# Calculated density and mean nearest-neighbour distance for crystals of space group Imm2 that contain nitrogen

Using UPET with PET-MAD-S 1.6, density and mean nearest-neighbour distance were calculated for 15 crystals of space group Imm2 that contain nitrogen. The table gives the results. The column for mean atomic mass is taken from the formula of each crystal.

```
crystal      density (g/cm³)  mean nearest-neighbour distance (Å)  mean atomic mass (u)
HfNbVN3                9.607                                 2.13                 60.73
Al2Ga3As3N2            4.932                                 2.10                 51.59
BaGe6N8                5.487                                 1.89                 45.68
VWN2                  11.636                                 2.11                 65.70
CaGe6N8                4.750                                 1.86                 39.19
Al3SbN2                4.441                                 2.05                 38.45
Zr4HfCN4               8.284                                 2.28                 61.14
Ga5As3N2               5.703                                 2.14                 60.14
HfNb2CN2               9.878                                 2.21                 67.39
WMoN2                 12.647                                 2.17                 76.95
SrGe6N8                5.165                                 1.88                 42.36
ScAlInN3               5.892                                 2.12                 38.13
ZrHf4C4N              11.557                                 2.29                 86.72
Ta3WN2                16.136                                 2.14                125.78
WMo3N4                10.857                                 2.16                 65.96
```

Between CaGe6N8 (1.86 Å) and ZrHf4C4N (2.29 Å) lies the whole spread of mean nearest-neighbour distance in this table. Crystals with a higher mean atomic mass mostly have a larger mean nearest-neighbour distance as well, though not in every case.

Compare Ta3WN2 with Zr4HfCN4. The mean atomic mass of Ta3WN2 is 125.78 u, that of Zr4HfCN4 61.14 u, and yet the mean nearest-neighbour distance of Ta3WN2 (2.14 Å) is smaller than that of Zr4HfCN4 (2.28 Å). Each step down the group increases the mean nearest-neighbour distance, as the series shows: CaGe6N8 1.86 Å, SrGe6N8 1.88 Å, BaGe6N8 1.89 Å.